The following table gives the effective electron mass, effective hole mass and band gap of 12 crystals that contain aluminium. The values are results of SCAN calculations carried out in VASP. Structural relaxation preceded these calculations and was done with PBE. The column of mean atomic mass derives from the formula alone, not from the calculations.

```
crystal     structure  mean atomic mass (u)  electron mass (mₑ)  hole mass (mₑ)  band gap (eV)
YScAl2O6          R32                  28.4                 3.1           0.949            4.5
LaAl2BiO6       P-3m1                  49.8                 0.5           1.970            2.5
BaZrAl2O6      P4/mmm                  37.9                 0.7           1.954            2.1
YAl3P4             Cm                  36.7                 0.6           1.077            1.9
AlGaWO6       P-42_1m                  41.8                 0.8           1.716            1.7
YAl3PN3            Cm                  30.4                 0.4           0.423            1.6
InAlN2         P4/mmm                  42.5                 0.2           0.426            1.5
YAl3P3N            Cm                  34.6                 0.5           0.504            1.5
Y2Sc3AlN6          Cm                  35.3                 0.3           0.531            0.7
Sc2AlIn2N5       I4mm                  41.7                 0.3           0.644            0.6
Y3Sc3AlN7         R3m                  37.6                 0.3           0.400            0.5
Al5Sb4P           R3m                  65.3                 0.2           0.206            0.5
```

Sorting the table by effective electron mass shows the band gap increasing for the most part. An exception is AlGaWO6: its effective electron mass is larger than that of LaAl2BiO6 (0.8 mₑ against 0.5 mₑ), yet its band gap is smaller (1.7 eV against 2.5 eV). Averaged over the 4 crystals that contain oxygen, the effective electron mass is 1.3 mₑ, against 0.3 mₑ for the others.